### Crystals that contain germanium: band gaps

Here we look at 17 crystals that contain germanium. Their band gaps were calculated with PBEsol, using Quantum ESPRESSO, and are collected in the table. These calculations start from structures that had already been relaxed with LDA. The mean atomic mass in the table is simply derived from the formula of each crystal.

\begin{tabular}{lrrr}
\hline
crystal & structure & mean atomic mass (u) & band gap (eV) \\
\hline
CoPtSiGe & Pmn2\_1 & 88.7 & 0.00 \\
CoNiSiGe & Pmn2\_1 & 54.6 & 0.00 \\
Co2NiGe6 & P-3m1 & 68.0 & 0.00 \\
ZrGeO3 & cubic perovskite & 42.4 & 1.45 \\
Si3Ge3N8 & R3 & 29.6 & 3.16 \\
Ge7C & R3 & 65.1 & 0.00 \\
Mo3Ge & Pm-3n & 90.1 & 0.00 \\
SiGe2Sn & R3m & 73.0 & 0.00 \\
Ge3N4 & P6\_3/m & 39.1 & 2.35 \\
GePb3C2 & P3m1 & 119.7 & 0.00 \\
GeO2 & P3\_121 & 34.9 & 3.54 \\
SiGe2 & Pmn2\_1 & 57.8 & 0.38 \\
Si2GeN4 & R3m & 26.4 & 2.59 \\
Zr3GeO8 & Pmm2 & 39.5 & 2.19 \\
Si3Ge5 & R3m & 55.9 & 0.21 \\
Si7Ge & R3m & 33.7 & 0.40 \\
Cs2Ge2I3Br3 & Cm & 103.1 & 0.20 \\
\hline
\end{tabular}

The 3 crystals that contain nitrogen have a mean band gap of 2.70 eV. The others have a mean of 0.60 eV. On the whole, the mean atomic mass decreases as the band gap increases. A case that runs against it is Cs2Ge2I3Br3, whose band gap of 0.20 eV exceeds the 0.00 eV of CoNiSiGe, while its mean atomic mass of 103.1 u is higher than the value for CoNiSiGe, 54.6 u.